Computed band gap, mean nearest-neighbour distance and energy above the bulk for a set of sheets that contain nitrogen

The following table holds results for 9 sheets that contain nitrogen, namely their band gap, mean nearest-neighbour distance and energy above the bulk. These were computed with r2SCAN+D3(BJ) in VASP.

```
crystal               form  band gap (eV)  mean nearest-neighbour distance (Å)  energy above the bulk (J/m²)
ZrBrN             3 layers            2.2                               2.3464                          0.24
ZrIN              2 layers            1.7                               2.4189                          0.25
ZrHf2TiBr4N4      2 layers            1.5                               2.2687                          0.26
ZrNCl             2 layers            2.1                               2.3370                          0.28
B2AsN             2 layers            1.8                               1.5886                          0.29
B4PN3         single layer            3.7                               1.5093                          0.29
FeSn2C6N6     single layer            4.2                               1.3473                          0.34
AgNO2             3 layers            1.0                               1.4826                          0.63
W2N3              3 layers            0.0                               2.0509                          0.64
```

Across most of the table, the crystals with a higher energy above the bulk are the ones with a smaller mean nearest-neighbour distance. B4PN3 and W2N3 are one counterexample. The energy above the bulk of W2N3 (0.64 J/m²) is higher than that of B4PN3 (0.29 J/m²), but the mean nearest-neighbour distance of W2N3 (2.0509 Å) is larger than that of B4PN3 (1.5093 Å). Although AgNO2 and W2N3 are close in energy above the bulk (0.63 J/m² and 0.64 J/m²), their mean nearest-neighbour distance is clearly not the same, at 1.4826 Å for AgNO2 and 2.0509 Å for W2N3. Of the crystals in the table, W2N3 has the highest energy above the bulk, at 0.64 J/m², and ZrBrN has the lowest, at 0.24 J/m².